The volume per atom, band gap and electronic permittivity of 11 crystals of space group Fm-3m that contain oxygen were calculated with PBEsol in VASP 6.6.1, and the results are collected in the following table.

```
crystal    volume per atom (Å³)  band gap (eV)  electronic relative permittivity
Ba2YTaO6                 14.983           3.37                               4.7
Sr2ZrPbO6                14.561           2.67                               4.8
CaWPb2O6                 14.155           2.32                               6.8
Ba2TaAsO6                14.068           2.19                               6.2
BaSrHf2O6                14.050           3.59                               4.6
Cs2TaNbO6                13.768           1.52                               7.0
LaPb2PO6                 13.179           2.03                               6.9
Sr2ScTaO6                13.177           3.12                               4.7
Ba2VGaO6                 12.248           1.49                               6.5
Li2TaNbO6                12.120           1.94                               5.7
Sr2InPO6                 11.403           1.40                               4.2
```

The volume per atom is largest for Ba2YTaO6, at 14.983 Å³, and smallest for Sr2InPO6, at 11.403 Å³. The band gap and the volume per atom tend to rise together: where the band gap is larger, the volume per atom is usually larger too. A case that runs against it is BaSrHf2O6, whose band gap of 3.59 eV exceeds the 2.67 eV of Sr2ZrPbO6, while its volume per atom of 14.050 Å³ is smaller than the value for Sr2ZrPbO6, 14.561 Å³. The band gaps here were calculated with PBEsol, which usually gives values smaller than measured ones.